This table collects calculated band gaps for 14 crystals of three elements. The method throughout is r2SCAN, and the program is GPAW. The crystal structures were relaxed beforehand with PBEsol, a different method from the one used for the values here. The mean atomic mass is not a result of the calculations. It follows directly from the chemical formula.

```json
[
  {"crystal": "KAsF6", "structure": "R-3m", "mean atomic mass (u)": 29, "band gap (eV)": 5.9},
  {"crystal": "Li4IBr3", "structure": "Pm-3m", "mean atomic mass (u)": 49, "band gap (eV)": 5.8},
  {"crystal": "LuNbO4", "structure": "I4_1/amd", "mean atomic mass (u)": 55, "band gap (eV)": 4.5},
  {"crystal": "Rb2CaH4", "structure": "I4/mmm", "mean atomic mass (u)": 31, "band gap (eV)": 3.8},
  {"crystal": "ScTaO4", "structure": "I-4m2", "mean atomic mass (u)": 48, "band gap (eV)": 3.2},
  {"crystal": "RbNbO3", "structure": "P4mm", "mean atomic mass (u)": 45, "band gap (eV)": 2.1},
  {"crystal": "MgZn3Te4", "structure": "I-42m", "mean atomic mass (u)": 91, "band gap (eV)": 2.1},
  {"crystal": "Ga3AsP2", "structure": "Cc", "mean atomic mass (u)": 58, "band gap (eV)": 1.8},
  {"crystal": "ScB3N4", "structure": "P3m1", "mean atomic mass (u)": 17, "band gap (eV)": 1.8},
  {"crystal": "Rb2PdC2", "structure": "P-3m1", "mean atomic mass (u)": 60, "band gap (eV)": 1.7},
  {"crystal": "Cu2AgSn", "structure": "Pmm2", "mean atomic mass (u)": 88, "band gap (eV)": 0.0},
  {"crystal": "TaV4Mo", "structure": "F-43m", "mean atomic mass (u)": 80, "band gap (eV)": 0.0},
  {"crystal": "Mo2As2O", "structure": "R-3m", "mean atomic mass (u)": 72, "band gap (eV)": 0.0},
  {"crystal": "CuPtGe2", "structure": "Pnnm", "mean atomic mass (u)": 101, "band gap (eV)": 0.0}
]
```

As a rule, crystals with a higher mean atomic mass have a smaller band gap, though the tendency is not strict. LuNbO4 and ScB3N4 show an exception. The mean atomic mass is higher for LuNbO4 (55 u, against 17 u for ScB3N4), yet the band gap of LuNbO4 is larger: 4.5 eV against 1.8 eV.